We calculated band gap and elastic constant C12 for 15 crystals that contain oxygen with PBEsol in the unnamed plane-wave code, and the results are collected in the table below.

```
crystal	structure	band gap (eV)	C12 (GPa)
BaGe2PbO6	P4/mmm	0.00	118.28
ZrCdO3	cubic perovskite	0.00	89.63
Li2TaNbO6	P4/m	2.04	110.93
CaZnO2	P3m1	1.37	80.76
Ba3In2O6	I4/mmm	0.97	108.58
ZrHfGe2O8	I-4	4.03	175.72
CrBiO3	R32	0.18	154.15
MgSc2HfO6	R3	4.58	145.41
SrTi2PbO6	P4/mmm	1.92	115.23
Sc3ZnO	Pm-3m	0.00	52.61
ZnIn2SnO6	R3	1.17	146.67
ZnCdCu2O4	P4/mmm	0.00	156.87
GaBiTeO6	P312	2.22	124.75
CO2	I-42d	7.65	-21.23
TiO2	Pa-3	1.45	176.44
```

There is no obvious pattern connecting band gap with elastic constant C12 in the table. TiO2 comes out on top for elastic constant C12 with 176.44 GPa, while CO2 sits at the bottom with −21.23 GPa.